For 7 crystals of space group Cm, the band gaps were computed with FLEUR using LDA. The values are collected in the table below. Before these calculations, all structures were relaxed with PBEsol. The mean atomic mass is not a calculated result. It follows directly from the chemical formula.

| crystal | band gap (eV) | mean atomic mass (u) |
|---|---|---|
| InAlN2 | 1.2 | 42.5 |
| NbAsP | 0.0 | 66.3 |
| MgZnAu2Pt8 | 0.0 | 170.4 |
| CoNi2Ag3 | 0.0 | 83.3 |
| AlGaIn2N4 | 0.9 | 47.8 |
| Ga2InP3 | 1.0 | 57.9 |
| Al2GaInSb4 | 0.3 | 90.7 |

The 4 crystals that contain indium have a mean band gap of 0.8 eV, compared with 0.0 eV for the rest. Broadly speaking, mean atomic mass and band gap move in opposite directions: the crystals whose mean atomic mass is higher mostly show a smaller band gap. The tendency is not without exceptions. Thus Al2GaInSb4 has a higher mean atomic mass than NbAsP (90.7 u against 66.3 u), yet its band gap is larger: 0.3 eV compared with 0.0 eV.